## Distance to the site's neighbours and change in volume per atom across a set of point defects in crystals that contain germanium

This section collects the distance to the site's neighbours and change in volume per atom of 13 point defects in crystals that contain germanium. Every value was obtained from r2SCAN calculations carried out in GPAW 26.7.0.

| crystal | crystal structure | defect | mean distance to neighbours (Å) | change in volume (%) |
|---|---|---|---|---|
| Si6GeC5 | Pmm2 | 20% B | 2.028 | 3.426 |
| Si3Ge2 | C2/m | 16.7% Co | 2.360 | −12.328 |
| Si3Ge5Sn2 | Imm2 | 10% P | 2.380 | −1.000 |
| Si2Ge | P3m1 | As-doped, cell of 24 atoms | 2.449 | 0.276 |
| KNaAl2Ge2 | P4mm | 25% Si | 2.560 | −0.462 |
| Fe3Ge | P6_3/mmc | 16.7% Ni | 2.584 | −1.552 |
| LiAlGe | half-Heusler | P-doped, cell of 48 atoms | 2.591 | −0.829 |
| W4Si5Ge3 | Amm2 | 5% Al | 2.667 | 0.286 |
| WMoSi3Ge | P4mm | 16.7% Zn, +2% biaxial strain in the (001) plane | 2.691 | 1.702 |
| Mo3Ge | Pm-3n | Ga-doped, cell of 32 atoms | 2.761 | 0.028 |
| SiGeSn2 | P3m1 | 25% In | 2.765 | −1.390 |
| Ti2Si3Ge | P2/c | 25% Nb | 2.870 | 0.876 |
| GeTe | R3m | Ga-doped, cell of 32 atoms | 3.029 | −0.636 |

At 3.029 Å, the distance to the site's neighbours of Ga-doped GeTe is largest among these crystals, and at 2.028 Å, that of Si6GeC5 with 20% B is smallest. Within this set, the distance to the site's neighbours of a crystal gives little indication of its change in volume per atom.